For 6 crystals of four elements, the minimum optical phonon frequency and band gap were calculated with PBEsol using GPAW, and the table gives the results.

| crystal | structure | min. optical phonon at Γ (cm⁻¹) | band gap (eV) |
|---|---|---|---|
| CaHfSO2 | P4/mmm | -208.1 | 2.09 |
| ZrCu2WO6 | R-3 | 49.8 | 0.47 |
| AlGaCu2Te4 | I-4 | 56.4 | 0.67 |
| KLiCdTe2 | I-4m2 | 58.9 | 1.35 |
| HfMoPC | P3m1 | 132.1 | 0.00 |
| Ti3Nb3SiGe2 | P-62m | 133.3 | 0.00 |

As the band gap increases, the minimum optical phonon frequency mostly decreases. Compare KLiCdTe2 with ZrCu2WO6: the band gap is 1.35 eV against 0.47 eV, while the minimum optical phonon frequency is 58.9 cm⁻¹ against 49.8 cm⁻¹, so KLiCdTe2 has the higher minimum optical phonon frequency despite the larger band gap.

Measured band gaps are usually larger than those from PBEsol. Negative entries among the phonon frequencies correspond to imaginary modes. A structure with an imaginary frequency is not stable in its present form.